**Calculated band gap, ionisation energy and electron affinity of sheets that contain gallium**

The 6 sheets that contain gallium in the table below were calculated with LDA in GPAW 26.7.0, and for each we give the band gap, ionisation energy and electron affinity. We used structures that had previously been relaxed with r2SCAN+D3(BJ).

| crystal | form | band gap (eV) | ionisation energy (eV) | electron affinity (eV) |
|---|---|---|---|---|
| Al2GaTe3 | single layer | 1.686 | 4.97 | 3.284 |
| GaTe | 3 layers | 0.606 | 5.00 | 4.390 |
| GaSe | 4 layers | 1.063 | 5.43 | 4.367 |
| Ga5InTe6 | single layer | 1.433 | 5.53 | 4.093 |
| Ga4TeSe3 | 2 layers | 1.174 | 5.64 | 4.470 |
| GaS | 4 layers | 1.705 | 5.74 | 4.035 |

Crystals with a larger band gap tend to have a smaller electron affinity, though not necessarily without exceptions. Ga4TeSe3 and GaTe run against this pattern. Ga4TeSe3 has the larger band gap (1.174 eV vs. 0.606 eV), and still its electron affinity, 4.470 eV, is larger than the 4.390 eV found for GaTe.

With a nearly equal band gap (1.686 eV versus 1.705 eV), Al2GaTe3 and GaS still have a markedly different electron affinity, 3.284 eV versus 4.035 eV. The band gap is largest for GaS (1.705 eV) and smallest for GaTe (0.606 eV).